## A table of minimum direct gaps for crystals of space group R3m that contain arsenic

This table gives calculated minimum direct gaps for 8 crystals of space group R3m that contain arsenic. The calculations used LAK and were run in VASP. The crystal structures were relaxed beforehand with PBEsol. Mean atomic masses were taken from the formulas rather than calculated.

| crystal | minimum direct gap (eV) | mean atomic mass (u) |
|---|---|---|
| Al4As3P | 2.9 | 45 |
| Al3In2As2P3 | 2.5 | 55 |
| AlGa3AsP3 | 2.1 | 50 |
| Ga4As3P | 1.6 | 67 |
| AlGaSbAs | 1.1 | 73 |
| AlBAs2 | 1.1 | 47 |
| In4As3P | 0.8 | 89 |
| Mg2AsCl | 0.5 | 40 |

Of all entries, Al4As3P has the largest minimum direct gap (2.9 eV) and Mg2AsCl the smallest minimum direct gap (0.5 eV). The minimum direct gap does not follow the mean atomic mass in any clear way.